The table below covers 9 crystals that contain palladium and gives the mean nearest-neighbour distance, elastic constant C44 and Fermi velocity of each. rev-vdW-DF2 calculations in CP2K supply every value.

```
crystal   structure  mean nearest-neighbour distance (Å)  C44 (GPa)  mean Fermi velocity (×10⁵ m/s)
TaPd3    Cu3Au type                               2.7927      55.80                           2.050
LiPd2Sb     Heusler                               2.7763      47.93                           7.414
ZrPd3    Cu3Au type                               2.8326     100.68                           2.564
LiPd2Sn     Heusler                               2.7643      50.83                           8.282
LuPd3    Cu3Au type                               2.8665      84.78                           3.988
LaPd3    Cu3Au type                               2.9875      54.53                           7.445
PdPb      NiAs type                               2.8479      35.79                           7.980
Sc2ZnPd     Heusler                               2.8672      49.06                           4.446
Pd3Pb    Cu3Au type                               2.9089      56.74                           2.300
```

A higher elastic constant C44 generally goes with a lower Fermi velocity in this table. ZrPd3 breaks the pattern relative to TaPd3. Its elastic constant C44 is higher (100.68 GPa against 55.80 GPa), while its Fermi velocity is higher (2.564 ×10⁵ m/s against 2.050 ×10⁵ m/s). A further exception involves LiPd2Sn and LiPd2Sb. LiPd2Sn has the higher elastic constant C44 (50.83 GPa against 47.93 GPa), but its Fermi velocity is higher (8.282 ×10⁵ m/s against 7.414 ×10⁵ m/s).